Listed below are 10 crystals that contain molybdenum. For each, the Fermi velocity and volume per atom were calculated with PBE+D3(BJ), using VASP 6.6.1.

| crystal | mean Fermi velocity (×10⁵ m/s) | volume per atom (Å³) |
|---|---|---|
| MoN (NiAs type) | 6.906 | 9.9 |
| MoN (WC type) | 6.301 | 10.0 |
| Mo2N (R-3m) | 4.086 | 11.8 |
| MoN (zinc blende) | 3.944 | 12.3 |
| MoSe2 (CdI2 type) | 3.815 | 19.5 |
| MoAsI (R3m) | 3.524 | 21.2 |
| ZrMoPI (Pmm2) | 2.933 | 20.4 |
| ZrMoPCl (Pmm2) | 2.632 | 16.9 |
| MoCl (R-3m) | 2.365 | 17.0 |
| ZrMoPBr (Pmm2) | 2.290 | 18.5 |

MoN (NiAs type) has the highest Fermi velocity, with 6.906 ×10⁵ m/s. ZrMoPBr has the lowest, with 2.290 ×10⁵ m/s. Crystals with a larger volume per atom mostly have a lower Fermi velocity. This is a tendency, and exceptions occur. Against the trend, the Fermi velocity of MoSe2 is higher than that of ZrMoPCl, at 3.815 ×10⁵ m/s against 2.632 ×10⁵ m/s. This holds although the volume per atom of MoSe2 is larger, at 19.5 Å³ against 16.9 Å³. A mean Fermi velocity of 5.309 ×10⁵ m/s holds for the 4 crystals that contain nitrogen. The remaining crystals give a mean of 2.926 ×10⁵ m/s. In the series ZrMoPCl 2.632 ×10⁵ m/s, ZrMoPBr 2.290 ×10⁵ m/s, ZrMoPI 2.933 ×10⁵ m/s, only one element changes, moving down its group. The Fermi velocity rises at some steps and falls at others.